**The density of states near the Fermi level and distance to the site's neighbours of point defects in crystals that contain platinum from calculation**

Each of the 10 point defects in crystals that contain platinum in the table has been treated with rev-vdW-DF2 in CP2K, and the density of states near the Fermi level and distance to the site's neighbours given there are the results of these calculations.

| crystal | crystal structure | defect | DOS within 0.4 eV of the Fermi level (states/eV per atom) | mean distance to neighbours (Å) |
|---|---|---|---|---|
| PtSeS | P-3m1 | Ga-doped, cell of 24 atoms | 0.2 | 2.5506 |
| Pt3Pb | Cu3Au type | Sb-doped, cell of 32 atoms | 0.4 | 2.8863 |
| PtSb2 | Pa-3 | 6.25% Pb | 0.3 | 2.8350 |
| PtSi | Pnma | 6.25% Ag | 0.3 | 2.7286 |
| PtTeS | P-3m1 | Cl-doped, cell of 24 atoms | 0.4 | 2.6205 |
| Pt3Se5S | P3m1 | 20% Sb | 0.3 | 2.6650 |
| PtTeSe | C2/m | 25% In | 0.4 | 2.7761 |
| Al3Ni2Pt | Cmmm | 16.7% Ga | 0.4 | 2.7410 |
| SrPt3P | P4/nmm | Ba-doped, cell of 30 atoms | 0.4 | 3.3662 |
| PdPtTe2 | R3m | 12.5% As | 0.5 | 2.4740 |

No crystal in the table exceeds Ba-doped SrPt3P in distance to the site's neighbours (3.3662 Å), and none falls below PdPtTe2 with 12.5% As (2.4740 Å). Across these crystals, distance to the site's neighbours and density of states near the Fermi level appear to vary independently of one another. Splitting the table, one finds a mean distance to the site's neighbours of 2.6120 Å among the 3 crystals that contain sulfur and of 2.8296 Å among the others.